### Comparison of birefringence, density and refractive index across crystals that contain hydrogen

Listed below are the birefringence, density and refractive index of 10 crystals that contain hydrogen. None of the values is taken from experiment: each was calculated with PBE, with VASP used for the runs.

<table>
<tr><th>crystal</th><th>birefringence, extraordinary less ordinary index</th><th>density (g/cm³)</th><th>long-wavelength refractive index</th></tr>
<tr><td>Cs2SnH6O6 (R-3)</td><td>0.0259</td><td>4.0</td><td>1.657</td></tr>
<tr><td>SrHBr (P4/nmm)</td><td>0.0031</td><td>4.2</td><td>1.966</td></tr>
<tr><td>H4NF (P6_3mc)</td><td>0.0011</td><td>1.0</td><td>1.334</td></tr>
<tr><td>RbH (rock salt)</td><td>0.0000</td><td>2.6</td><td>1.672</td></tr>
<tr><td>RbNa3H4 (Pm-3m)</td><td>0.0000</td><td>1.8</td><td>1.767</td></tr>
<tr><td>RbKH2 (P4/mmm)</td><td>-0.0024</td><td>2.1</td><td>1.663</td></tr>
<tr><td>PH4F (P6_3mc)</td><td>-0.0031</td><td>0.9</td><td>1.442</td></tr>
<tr><td>Na2PtH4 (I4/mmm)</td><td>-0.0386</td><td>4.4</td><td>1.859</td></tr>
<tr><td>CsNaHI (P4mm)</td><td>-0.0472</td><td>3.1</td><td>1.681</td></tr>
<tr><td>CdHClO (P6_3mc)</td><td>-0.1189</td><td>4.3</td><td>1.863</td></tr>
</table>

The density and the refractive index are seen to rise together in most cases, so that crystals with a higher density tend to show a higher refractive index. An exception to this is found in Cs2SnH6O6 and RbNa3H4. The density of Cs2SnH6O6 is higher (4.0 g/cm³ against 1.8 g/cm³), yet its refractive index is lower, at 1.657 compared with 1.767. The highest density in the table is found for Na2PtH4, at 4.4 g/cm³, and the lowest density for PH4F, at 0.9 g/cm³.

Whether all of these crystals can actually be made is not shown by calculations of this kind, and some exist only on paper.